Crystals that contain zinc and their density, Poisson's ratio, longitudinal speed of sound and minimum direct gap

The following table holds calculated density, Poisson's ratio, longitudinal speed of sound and minimum direct gap for 8 crystals that contain zinc. CP2K 2026.2 was used with PBE for all of them.

```
crystal	structure	density (g/cm³)	Poisson's ratio	longitudinal speed of sound (km/s)	minimum direct gap (eV)
ZnIn2Se4	I-4	5.078	0.2550	3.240	0.933
HfZnO3	R3c	8.224	0.2904	5.787	3.433
ZnGa2Se4	I-4	4.894	0.2358	3.775	1.326
ZnO	P4_2/mnm	5.176	0.3671	5.660	0.751
Zn2SeS	P-4m2	4.569	0.2971	4.745	1.419
ZnCdSe2	R3m	5.192	0.3277	3.800	0.563
ZnCl2	I-42d	2.635	0.1824	2.364	4.022
ZnCd2S3	P3m1	4.422	0.3424	4.333	1.127
```

The highest longitudinal speed of sound in the table belongs to HfZnO3, at 5.787 km/s. The lowest belongs to ZnCl2, at 2.364 km/s. Crystals with a higher Poisson's ratio mostly have a higher longitudinal speed of sound as well. Compare ZnCd2S3 with HfZnO3. ZnCd2S3 has a Poisson's ratio of 0.3424, HfZnO3 one of 0.2904. Still, ZnCd2S3 has a lower longitudinal speed of sound, with 4.333 km/s against 5.787 km/s.